## Niobium-doped crystals: maximum atomic spin moment and maximum gap near the Fermi level

This screening covers 8 niobium-doped crystals. For each crystal, the maximum atomic spin moment and maximum gap near the Fermi level were computed at the r2SCAN level using the unnamed plane-wave code.

```
crystal  crystal structure                      defect  max. spin moment of an atom (μB)  max. gap near the Fermi level (eV)
Ta2VO6            P4_2/mnm  Nb-doped, cell of 36 atoms                             2.221                                0.22
PbTe             rock salt  Nb-doped, cell of 32 atoms                             2.380                                0.60
MnSnO3                 R-3  Nb-doped, cell of 40 atoms                             4.172                                1.03
ZnTe           zinc blende  Nb-doped, cell of 32 atoms                             1.981                                1.08
ZnS                 P6_3mc  Nb-doped, cell of 32 atoms                             1.657                                1.48
SiC                 P6_3mc  Nb-doped, cell of 32 atoms                             0.443                                2.04
HfGeO4              I4_1/a  Nb-doped, cell of 24 atoms                             0.552                                2.80
ZrO2              P4_2/nmc  Nb-doped, cell of 24 atoms                             0.465                                3.35
```

Of all crystals listed, Nb-doped ZrO2 has the largest maximum gap near the Fermi level (3.35 eV). Nb-doped Ta2VO6 has the smallest maximum gap near the Fermi level (0.22 eV). Maximum atomic spin moment and maximum gap near the Fermi level tend to move in opposite directions. Where the maximum atomic spin moment is larger, the maximum gap near the Fermi level is usually smaller. Nb-doped MnSnO3 and Nb-doped Ta2VO6 run against this trend. Nb-doped MnSnO3 has the larger maximum atomic spin moment (4.172 μB against 2.221 μB). Yet its maximum gap near the Fermi level is larger, at 1.03 eV against 0.22 eV.